**Computed formation energy and longitudinal speed of sound for crystals that contain silicon**

Below are 10 crystals that contain silicon with their formation energy and longitudinal speed of sound. All values were calculated with HSE06 in the unnamed code.

| crystal | structure | formation energy (eV/atom) | longitudinal speed of sound (km/s) |
|---|---|---|---|
| LaZnSi | P6_3/mmc | -0.7174 | 5.35 |
| NiSi2 | fluorite | -0.3533 | 6.87 |
| MgZnSi2Sb2As2 | C2 | -0.1722 | 4.83 |
| Ga2SiS | I-42d | -0.3224 | 5.64 |
| Zr3WSi2 | Fmm2 | -0.6538 | 6.34 |
| Mg3ZnSi2 | Pn-3m | -0.0935 | 6.65 |
| Zn2SiSnO6 | R3 | -1.8503 | 7.75 |
| Zn2CdCo6Si3 | Cmmm | -0.0446 | 6.25 |
| Zn3Si2GeP6 | C2 | -0.3096 | 6.71 |
| LiCo2Si | Heusler | -0.1994 | 7.75 |

There is no obvious link between the formation energy and the longitudinal speed of sound here.